This table holds calculated densities of states near the Fermi level for 9 crystals of three elements. The method is vdW-DF-C09, and the program is SIESTA. The crystal structures were relaxed beforehand with r2SCAN, a different method from the one used here. Mean atomic mass is given for reference. It is determined by the formula, not computed.

```
crystal	mean atomic mass (u)	DOS within 0.2 eV of the Fermi level (states/eV per atom)
Ta2WB6 (R-3m)	68	0.4
ScInPt2 (Heusler)	137	0.5
Cs2WCl6 (Fm-3m)	74	1.4
CoNiRu (C2/m)	73	1.5
Hf4C3O (R-3m)	96	0.3
ScGaPt2 (Heusler)	126	0.4
ScFeCo (Imma)	53	0.9
CoNi2Si6 (Immm)	38	0.1
YIr2Si2 (P4/nmm)	106	0.5
```

No clear link between the density of states near the Fermi level and the mean atomic mass shows up in these rows. The density of states near the Fermi level ranges from 0.1 states/eV per atom for CoNi2Si6 up to 1.5 states/eV per atom for CoNiRu.